Table of lattice parameter a, Fermi velocity and formation energy for crystals of space group R-3m that contain nickel

The table lists the lattice parameter a, Fermi velocity and formation energy of 6 crystals of space group R-3m that contain nickel, calculated with PBE in GPAW 26.7.0. The mean atomic mass is not a result of the calculations but follows from the formula.

\begin{tabular}{lrrrr}
\hline
crystal & a (Å) & mean Fermi velocity (×10⁵ m/s) & mean atomic mass (u) & formation energy (eV/atom) \\
\hline
AlNi & 2.7309 & 6.18 & 42.84 & -0.41 \\
NiPt & 2.7172 & 3.30 & 126.89 & -0.05 \\
NiPd & 2.6973 & 2.83 & 82.56 & 0.07 \\
ZnNi & 2.6421 & 4.21 & 62.04 & -0.14 \\
FeNi & 2.5206 & 3.46 & 57.27 & 0.00 \\
MnNi & 2.4613 & 2.79 & 56.82 & 0.09 \\
\hline
\end{tabular}

The Fermi velocity of AlNi, 6.18 ×10⁵ m/s, is the highest in the table, and that of MnNi, 2.79 ×10⁵ m/s, is the lowest. The Fermi velocity and the formation energy tend to move in opposite directions across the table. An exception is FeNi: its Fermi velocity is higher than that of NiPt (3.46 ×10⁵ m/s against 3.30 ×10⁵ m/s), yet its formation energy is higher (0.00 eV/atom against −0.05 eV/atom).